Here are 11 crystals that contain indium, with their densities of states near the Fermi level as calculated with AM05 using SIESTA 5.4.2. The atoms sit where a prior relaxation with PBE placed them. The column for mean atomic mass is the exception here: it is read off the formula, not computed.

```
crystal     structure  mean atomic mass (u)  DOS within 0.2 eV of the Fermi level (states/eV per atom)
YInAs2N4        P-4m2                    51                                                       0.07
YInSb2N4         Pmm2                    63                                                       0.16
In5AsN4          Imm2                    71                                                       0.10
InMo6As          Pm-3                    96                                                       0.52
MgIn5           P-62m                   100                                                       0.49
InPd5As        P4/mmm                   103                                                       0.18
In4Cu          I4/mmm                   105                                                       0.40
In8CuAu          C222                   118                                                       0.39
GaIn5Pt3        I-4m2                   137                                                       0.42
La4InSnPb4       P4/m                   162                                                       0.52
Lu6InAu          Pm-3                   170                                                       1.19
```

- As a rule, density of states near the Fermi level and mean atomic mass rise together in this table.
- The tendency has exceptions, among them InMo6As and In8CuAu. Although the density of states near the Fermi level of InMo6As is higher, at 0.52 states/eV per atom against 0.39 states/eV per atom, its mean atomic mass is lower: 96 u against 118 u.
- Likewise, the density of states near the Fermi level of MgIn5 is higher than that of In4Cu, 0.49 states/eV per atom compared with 0.40 states/eV per atom, and still its mean atomic mass is lower: 100 u for MgIn5, 105 u for In4Cu.
- Lu6InAu tops the list for density of states near the Fermi level with 1.19 states/eV per atom, while YInAs2N4 comes last with 0.07 states/eV per atom.
- For density of states near the Fermi level, the 3 crystals that contain nitrogen average 0.11 states/eV per atom, against 0.51 states/eV per atom for the others.